The table lists the mean nearest-neighbour distance, density and formation energy of 10 crystals that contain aluminium, calculated with PBEsol in the unnamed code. No calculation is needed for the mean atomic mass, which follows from the formula.

| crystal | structure | mean nearest-neighbour distance (Å) | mean atomic mass (u) | density (g/cm³) | formation energy (eV/atom) |
|---|---|---|---|---|---|
| Hf5Al2C3 | R-3m | 2.391 | 98 | 10.5 | -0.8014 |
| Al3Ag3AuSb | Pmm2 | 2.690 | 90 | 8.3 | -0.0384 |
| AlGa2InSb3As | Cm | 2.582 | 90 | 5.3 | -0.1333 |
| Al5Ga2InSb4As4 | P1 | 2.529 | 73 | 4.5 | -0.0538 |
| Nb5Al2C3 | R-3m | 2.309 | 55 | 6.7 | -0.6211 |
| AlGaCo2 | P4/mmm | 2.451 | 54 | 7.9 | -0.4797 |
| CrAlMoC | P6_3mc | 2.165 | 47 | 6.5 | -0.2132 |
| Al4CuAg | Cmme | 2.571 | 47 | 4.9 | -0.0736 |
| Al4Cu3 | C2/m | 2.604 | 43 | 5.2 | -0.1034 |
| Al2AsP | P3m1 | 2.395 | 40 | 3.1 | -0.5013 |

- Of the crystals listed, Al3Ag3AuSb has the largest mean nearest-neighbour distance, at 2.690 Å, and CrAlMoC the smallest mean nearest-neighbour distance, at 2.165 Å.
- A larger mean nearest-neighbour distance mostly goes with a higher formation energy.
- A counterexample is Hf5Al2C3, whose mean nearest-neighbour distance of 2.391 Å is larger than the 2.165 Å of CrAlMoC, while its formation energy, -0.8014 eV/atom, is lower than the -0.2132 eV/atom found for CrAlMoC.